The table below lists the minimum direct gap and ionisation energy of 17 films that contain phosphorus, calculated with r2SCAN in GPAW. All crystal structures had first been relaxed with PBE, and the calculations were then carried out on those structures.

```
crystal           crystal structure                    film  minimum direct gap (eV)  ionisation energy (eV)
GaAlP2(11-20)                  P3m1                   7.8 Å                     2.24                   5.982
InBP2(11-20)                      –   7 Å, P at the surface                     1.19                   5.011
GaP(10-10)                 wurtzite                   6.7 Å                     1.96                   5.603
Ga3As2P(010)                   Imm2                  18.0 Å                     1.40                   5.271
In4SbAsP2(010)                   Cm                   4.4 Å                     1.98                   5.370
Al3Ga2As3P2(100)               Imm2                   8.0 Å                     1.54                   5.647
GaIn2As2P(11-20)               P3m1                   4.2 Å                     2.10                   5.525
CaCuP(11-20)               P6_3/mmc                   6.1 Å                     0.75                   4.247
Li4CdP2(11-20)                 R-3m                   8.7 Å                     1.26                   4.388
Al5As2P3(100)                  Imm2                   5.9 Å                     0.79                   5.667
GaInAsP(11-20)                  R3m                   6.2 Å                     0.87                   5.354
BP(110)                           –  10 Å, P at the surface                     1.80                   5.790
Li3P(11-20)                P6_3/mmc                   4.2 Å                     1.08                   3.187
AlP(11-20)                 wurtzite                  11.7 Å                     2.20                   6.043
AlGa2As2P(11-20)               P3m1                   4.0 Å                     2.25                   5.767
Ga5AsP4(100)                   Imm2                   3.9 Å                     2.18                   5.809
InP(110)                          –   8 Å, P at the surface                     1.52                   5.463
```

On the whole, crystals with a larger minimum direct gap also tend to have a higher ionisation energy, although the trend is not without exceptions. The tendency does not hold for Ga3As2P(010) and Al5As2P3(100). With a larger minimum direct gap (1.40 eV against 0.79 eV), Ga3As2P(010) still has a lower ionisation energy (5.271 eV against 5.667 eV). Another case of this kind is In4SbAsP2(010) set beside Al3Ga2As3P2(100): the minimum direct gap of In4SbAsP2(010) is larger (1.98 eV versus 1.54 eV), whereas its ionisation energy is lower, 5.370 eV against 5.647 eV for Al3Ga2As3P2(100).